Computed maximum atomic spin moments for a set of crystals that contain oxygen

We report the maximum atomic spin moments of 11 crystals that contain oxygen, calculated at the PBE level with GPAW 26.7.0. The mean atomic mass requires no calculation, as it is fixed by the chemical formula. The synthesisability of all these crystals cannot be assessed from such calculations, and certain of them are known only as hypothetical structures.

| crystal | max. spin moment of an atom (μB) | mean atomic mass (u) |
|---|---|---|
| Ce2TeO2 (I4/mmm) | 0.871 | 87.97 |
| TaFePb2O6 (Fm-3m) | 3.996 | 74.72 |
| CoSnO2 (Pmmm) | 2.113 | 52.41 |
| Fe2RuBiO6 (R3) | 3.620 | 51.77 |
| Sr2RuSnO6 (Fm-3m) | 1.397 | 49.10 |
| V2FeAuO7 (C2) | 3.899 | 42.43 |
| Nb2NiSnO8 (C2/m) | 1.602 | 40.93 |
| Co2CuO4 (spinel) | 0.265 | 35.06 |
| ZnFe5O8 (F-43m) | 3.785 | 33.76 |
| V3CrO8 (C2/m) | 2.387 | 27.73 |
| Cr2SO9 (Cmmm) | 0.296 | 23.34 |

For the crystals listed, knowledge of the maximum atomic spin moment gives little indication of the mean atomic mass. A mean maximum atomic spin moment of 3.825 μB is obtained for the 4 crystals that contain iron, as opposed to 1.276 μB for the rest of the set.